### Films that contain gallium: density of states near the Fermi level, work function, surface energy and band gap

I calculated the density of states near the Fermi level, work function, surface energy and band gap for 7 films that contain gallium with LDA, using VASP, and put the results in the table below.

| crystal | crystal structure | film | DOS within 0.2 eV of the Fermi level (states/eV per atom) | work function (eV) | surface energy (J/m²) | band gap (eV) |
|---|---|---|---|---|---|---|
| Nb2GaC(10-10) | P6_3/mmc | 5.4 Å | 0.53 | 4.6 | 2.9 | 0.000 |
| YTi2Ga4(101) | I4/mmm | 4.2 Å | 1.64 | 4.6 | 1.7 | 0.000 |
| YMgGa(10-10) | P-62m | 12.3 Å | 0.69 | 3.4 | 1.5 | 0.000 |
| LaGa3Pd(100) | I-4m2 | 8.5 Å | 0.42 | 3.9 | 1.3 | 0.000 |
| Al2GaAsN2(100) | I-4m2 | 6.8 Å | 0.13 | 3.9 | 1.1 | 0.000 |
| ZnGaNiBi(11-20) | P3m1 | 8.1 Å | 0.49 | 4.5 | 0.8 | 0.000 |
| GaInTe2(11-20) | R-3m | 6.3 Å | 0.28 | 4.6 | 0.5 | 0.000 |

The surface energy ranges from 0.5 J/m² for GaInTe2(11-20) up to 2.9 J/m² for Nb2GaC(10-10). As a rule, a higher density of states near the Fermi level goes along with a higher surface energy in this table, though it doesn't hold for every pair. One exception is YTi2Ga4(101) compared with Nb2GaC(10-10): the density of states near the Fermi level of YTi2Ga4(101) is higher (1.64 states/eV per atom against 0.53 states/eV per atom), but its surface energy is lower, at 1.7 J/m² against 2.9 J/m².